Worked example: bulk modulus, band gap and formation energy of crystals that contain silver

The following table contains calculated values of bulk modulus, band gap and formation energy for 13 crystals that contain silver. The calculations were carried out in GPAW 26.7.0 with r2SCAN. It should be kept in mind that the mean atomic mass follows from the formula and is not a result of the calculations.

| crystal | structure | mean atomic mass (u) | bulk modulus (GPa) | band gap (eV) | formation energy (eV/atom) |
|---|---|---|---|---|---|
| AgInTe2 | P-4m2 | 119.5 | 42.66 | 0.2 | -0.37 |
| NaAl2AgSe4 | I-4 | 62.6 | 46.40 | 2.3 | -0.97 |
| AlGaAg2Te4 | I-4 | 102.9 | 47.39 | 1.2 | -0.40 |
| InCd2AgSe4 | I-42m | 95.4 | 51.92 | 0.6 | -0.64 |
| TlAgS2 | I-42d | 94.1 | 54.42 | 0.0 | -0.25 |
| GaAgSe2 | I-42d | 83.9 | 58.44 | 0.8 | -0.54 |
| GaInAg2S4 | I-42m | 66.1 | 64.95 | 0.8 | -0.60 |
| LiAg2Sn | Heusler | 85.3 | 69.04 | 0.0 | -0.19 |
| Zn2AlAgS4 | I-42m | 49.2 | 75.93 | 2.4 | -0.96 |
| MnAg3 | Cu3Au type | 94.6 | 100.42 | 0.0 | 0.08 |
| CoAg3 | Cu3Au type | 95.6 | 114.56 | 0.0 | 0.27 |
| AgAu3 | Cu3Au type | 174.7 | 140.46 | 0.0 | -0.06 |
| NbAg | P4/mmm | 100.4 | 155.07 | 0.0 | 0.28 |

A higher bulk modulus mostly goes with a higher formation energy in this table, but not in every case. An exception to this tendency is formed by Zn2AlAgS4 and AgInTe2. The bulk modulus of Zn2AlAgS4 is higher (75.93 GPa against 42.66 GPa), yet its formation energy (-0.96 eV/atom) is lower than that of AgInTe2 (-0.37 eV/atom).

The lowest bulk modulus in this set, 42.66 GPa, belongs to AgInTe2, and the highest bulk modulus, 155.07 GPa, belongs to NbAg. The table can be split into the 3 crystals that contain selenium and the rest. The mean bulk modulus is 52.25 GPa for the first group and 86.49 GPa for the second.